Each row is one of 16 crystals that contain selenium. The maximum zone-centre phonon frequency without LO shift, mean nearest-neighbour distance and bulk modulus come from calculations with MACE-MPA-0. The program was MACE.

```
crystal	structure	max. phonon at Γ, no LO shift (cm⁻¹)	mean nearest-neighbour distance (Å)	bulk modulus (GPa)
Mg3CdTe3Se	Pmm2	253.15	2.7210	35.9
Cd2TeSe	P-4m2	147.81	2.7560	36.0
Sn4SeS7	R3m	309.63	2.6051	38.5
MgCdHg8Se10	P3m1	257.13	2.6992	39.7
Mg3Te2Se	P3m1	279.96	2.7047	40.6
Hg4Se3S	Cm	214.83	2.6659	41.2
NaHfCu3Se4	P-43m	274.56	2.5428	41.9
Zn2CdTe2Se	Cm	191.41	2.5986	43.8
Mg3TeSeS	Imm2	312.79	2.5896	46.6
CaHgSeO	P3m1	370.48	2.4151	50.9
MgZn5Se6	P3m1	301.76	2.4981	55.2
Zn3HgSeS3	P3m1	309.06	2.4054	59.7
FeTeSe	Pmn2_1	241.53	2.4180	79.6
Co2SeC	Pmn2_1	430.29	1.9978	113.4
LaTiSeO2	P4/mmm	347.85	2.2751	135.5
LuTiSeO6	P312	645.46	1.9813	141.9
```

Crystals with a higher bulk modulus tend to have a smaller mean nearest-neighbour distance. The rule is not strict. Mg3Te2Se is an exception. Its bulk modulus is higher than that of Sn4SeS7 (40.6 GPa against 38.5 GPa). Yet its mean nearest-neighbour distance is larger: 2.7047 Å against 2.6051 Å. The bulk modulus ranges from 35.9 GPa for Mg3CdTe3Se to 141.9 GPa for LuTiSeO6. Split the table in two. The 3 crystals that contain oxygen have a mean bulk modulus of 109.4 GPa. The others have a mean of 51.7 GPa. Calculations like these do not tell us whether every crystal here can be made. Some exist only on paper.